Crystals of two elements: elastic constant C44 and elastic constant C11

This table holds 15 crystals of two elements. For each one it gives the elastic constant C44 and elastic constant C11, as calculated with PET-OMAD-S in UPET 0.3.1.

| crystal | structure | C44 (GPa) | C11 (GPa) |
|---|---|---|---|
| Si3Sb4 | P6_3/m | 15.77 | 44 |
| Li3Ge | Fm-3m | 40.17 | 45 |
| LiGa | Fd-3m | 42.51 | 62 |
| LaCu | CsCl type | 18.36 | 75 |
| InAs | Pa-3 | 25.68 | 86 |
| CdPd | CsCl type | 77.88 | 112 |
| LiZn2 | P6/mmm | 14.41 | 136 |
| Cu2As | P4/nmm | 19.73 | 154 |
| Ta3Nb | P4/mmm | 23.47 | 199 |
| TaNi2 | I4/mmm | 87.75 | 265 |
| TiB | rock salt | 28.77 | 404 |
| Ge3C5 | P-43m | 218.99 | 415 |
| Mo3Ge | Pm-3n | 99.62 | 451 |
| Cr3Si | Pm-3n | 144.31 | 480 |
| VN | rock salt | 116.57 | 627 |

Ge3C5 has the highest elastic constant C44 in the table, 218.99 GPa. LiZn2 has the lowest, 14.41 GPa. The table shows a trend. When the elastic constant C44 is higher, the elastic constant C11 is mostly higher too. Among the departures from this tendency is Li3Ge. Its elastic constant C44 of 40.17 GPa exceeds the 14.41 GPa of LiZn2, whereas its elastic constant C11 (45 GPa) is lower than the 136 GPa found for LiZn2. The mean elastic constant C44 is 119.59 GPa for the 3 crystals that contain germanium, and 51.27 GPa for the rest.